### Crystals of space group P4_2/mnm, Debye temperature, band gap, longitudinal speed of sound and Poisson's ratio

The table below holds the Debye temperature, band gap, longitudinal speed of sound and Poisson's ratio for 11 crystals of space group P4_2/mnm. All values are computed with r2SCAN in VASP 6.6.1.

| crystal | elastic Debye temperature (K) | band gap (eV) | longitudinal speed of sound (km/s) | Poisson's ratio |
|---|---|---|---|---|
| InP | 256 | 1.176 | 4.600 | 0.333 |
| Ge | 319 | 1.197 | 4.871 | 0.235 |
| GaP | 393 | 1.433 | 5.937 | 0.280 |
| MnF2 | 389 | 3.070 | 5.938 | 0.367 |
| FeF2 | 415 | 1.223 | 6.068 | 0.360 |
| NiF2 | 447 | 2.992 | 6.205 | 0.352 |
| HfO2 | 497 | 4.533 | 6.406 | 0.294 |
| SnO2 | 550 | 1.732 | 7.099 | 0.299 |
| GaN | 569 | 2.303 | 7.228 | 0.293 |
| AlN | 878 | 4.528 | 10.458 | 0.271 |
| BeO | 1180 | 8.051 | 11.623 | 0.229 |

As a rule, the Debye temperature is higher where the longitudinal speed of sound is higher, though not in every case. Against this tendency, the Debye temperature of MnF2 (389 K) is lower than that of GaP (393 K), although MnF2 has a higher longitudinal speed of sound (5.938 km/s against 5.937 km/s).